## Survey of films with (110) faces: electron affinity, surface energy, ionisation energy and minimum direct gap

The table lists the electron affinity, surface energy, ionisation energy and minimum direct gap of 8 films with (110) faces, all calculated with r2SCAN in GPAW.

| crystal | crystal structure | film | electron affinity (eV) | surface energy (J/m²) | ionisation energy (eV) | minimum direct gap (eV) |
|---|---|---|---|---|---|---|
| Cs2NaInCl6(110) | Fm-3m | 11.1 Å | 3.6 | 0.24 | 7.2 | 3.56 |
| Cs2PtBr6(110) | Fm-3m | 15.6 Å | 5.1 | 0.12 | 6.6 | 1.56 |
| TiO2(110) | I4_1/amd | 4.0 Å | 4.0 | 1.72 | 6.3 | 2.27 |
| AlN(110) | zinc blende | 10.8 Å | 2.6 | 2.52 | 5.7 | 3.41 |
| CuSi2N3(110) | Cmc2_1 | 4.7 Å | 2.4 | 1.65 | 5.5 | 3.13 |
| GaAs(110) | zinc blende | 14.3 Å | 4.1 | 0.73 | 5.2 | 1.35 |
| InAs(110) | zinc blende | 6.5 Å | 4.4 | 0.62 | 5.1 | 1.15 |
| Na2Se(110) | antifluorite | 9.7 Å | 2.2 | 0.39 | 4.8 | 2.65 |

In general, the minimum direct gap is smaller where the electron affinity is larger, though not in every case. Compare Cs2NaInCl6(110) with Na2Se(110): a larger electron affinity for Cs2NaInCl6(110) (3.6 eV against 2.2 eV) comes with a larger minimum direct gap (3.56 eV against 2.65 eV). Of all entries, Cs2NaInCl6(110) shows the largest minimum direct gap and InAs(110) the smallest minimum direct gap.